Calculated Young's modulus and effective electron mass for crystals that contain caesium

For 6 crystals that contain caesium, Young's modulus and effective electron mass were calculated with AM05, using SIESTA. The results are collected below.

```json
[
  {"crystal": "CsLiCrO4", "structure": "F-43m", "Young's modulus (GPa)": 20.83, "electron mass (mₑ)": 3.1},
  {"crystal": "Cs4IBr3", "structure": "Im-3m", "Young's modulus (GPa)": 20.42, "electron mass (mₑ)": 0.3},
  {"crystal": "Cs4I3Br", "structure": "Im-3m", "Young's modulus (GPa)": 18.36, "electron mass (mₑ)": 0.3},
  {"crystal": "CsPbIF2", "structure": "P4/mmm", "Young's modulus (GPa)": 31.32, "electron mass (mₑ)": 0.2},
  {"crystal": "CsK2P", "structure": "Heusler", "Young's modulus (GPa)": 22.74, "electron mass (mₑ)": 0.2},
  {"crystal": "CsRbCd2Br6", "structure": "Fm-3m", "Young's modulus (GPa)": 30.86, "electron mass (mₑ)": 0.1}
]
```

Most crystals with a larger effective electron mass have a lower Young's modulus, with some exceptions. Compare CsLiCrO4 and Cs4I3Br. With 3.1 mₑ, the effective electron mass of CsLiCrO4 is larger than the 0.3 mₑ of Cs4I3Br, yet its Young's modulus, 20.83 GPa, is higher than 18.36 GPa. CsPbIF2 has the highest Young's modulus in the table (31.32 GPa), and Cs4I3Br has the lowest Young's modulus (18.36 GPa).